**Band gaps for crystals of space group P4/mmm that contain iodine**

Calculations with HSE06@PBE in GPAW gave the band gaps shown here. The table contains 18 crystals of space group P4/mmm that contain iodine. The structures used here come from an earlier relaxation with PBEsol. The mean atomic mass was taken from the formula, not from the calculations.

<table>
<tr><th>crystal</th><th>mean atomic mass (u)</th><th>band gap (eV)</th></tr>
<tr><td>Rb3I2Br</td><td>98.35</td><td>4.4</td></tr>
<tr><td>LuBi2IO4</td><td>97.98</td><td>2.4</td></tr>
<tr><td>YBi2IO4</td><td>87.22</td><td>2.3</td></tr>
<tr><td>Cs3LiIBrCl2</td><td>85.42</td><td>4.4</td></tr>
<tr><td>Na2IF</td><td>47.97</td><td>5.1</td></tr>
<tr><td>Cs3KIBrCl2</td><td>89.44</td><td>5.1</td></tr>
<tr><td>KTlPb2I6</td><td>141.93</td><td>1.8</td></tr>
<tr><td>NaTlPb2I6</td><td>140.32</td><td>1.8</td></tr>
<tr><td>CsRbGe2I6</td><td>112.50</td><td>0.7</td></tr>
<tr><td>CsKSn2I6</td><td>117.08</td><td>0.6</td></tr>
<tr><td>Na2HI</td><td>43.47</td><td>3.7</td></tr>
<tr><td>RbTlPb2I6</td><td>146.56</td><td>1.8</td></tr>
<tr><td>CaLi4Se2I2</td><td>53.29</td><td>3.6</td></tr>
<tr><td>Na3I2Br</td><td>67.11</td><td>3.0</td></tr>
<tr><td>SrAg4Se2I2</td><td>103.43</td><td>1.9</td></tr>
<tr><td>Tl3I2Br</td><td>157.81</td><td>2.0</td></tr>
<tr><td>K3I2Br</td><td>75.17</td><td>4.2</td></tr>
<tr><td>NaLiICl</td><td>48.07</td><td>5.3</td></tr>
</table>

The mean atomic mass and the band gap tend to move in opposite directions. Where the mean atomic mass is higher, the band gap is mostly smaller. Cs3KIBrCl2 and CaLi4Se2I2 form an exception. The mean atomic mass of Cs3KIBrCl2 is 89.44 u, against 53.29 u for CaLi4Se2I2. The band gap of Cs3KIBrCl2 is 5.1 eV, which is larger than the 3.6 eV of CaLi4Se2I2. Rb3I2Br and LuBi2IO4 agree closely in mean atomic mass, with 98.35 u and 97.98 u. They differ clearly in band gap, with 4.4 eV and 2.4 eV.